Maximum atomic spin moment and change in volume per atom of point defects in crystals that contain gold

Values for maximum atomic spin moment and change in volume per atom of 7 point defects in crystals that contain gold come from r2SCAN+rVV10 calculations run in the unnamed plane-wave code.

```
crystal,crystal structure,defect,max. spin moment of an atom (μB),change in volume (%)
Ta3Au,Pm-3n,"V-doped, cell of 32 atoms",1.4,-0.7
Au,fcc,"Co-doped, cell of 27 atoms",2.1,-1.0
Zr2AuIrSn2,R3m,"Fe-doped, cell of 24 atoms",1.7,-0.8
LiAuF6,R-3,"Cd-doped, cell of 32 atoms",0.4,0.5
V2AuPdS4,P-3m1,"In-doped, cell of 32 atoms",1.0,6.7
CuAu,P4/mmm,"Co-doped, cell of 32 atoms",2.1,0.1
AuSn,NiAs type,"Re-doped, cell of 32 atoms",2.5,-1.2
```

The change in volume per atom and the maximum atomic spin moment tend to move in opposite directions: larger change in volume per atom, smaller maximum atomic spin moment. Co-doped CuAu breaks the pattern relative to Fe-doped Zr2AuIrSn2, with a larger change in volume per atom (0.1 % vs -0.8 %) but a larger maximum atomic spin moment (2.1 μB vs 1.7 μB). The largest change in volume per atom belongs to In-doped V2AuPdS4 (6.7 %) and the smallest to Re-doped AuSn (-1.2 %).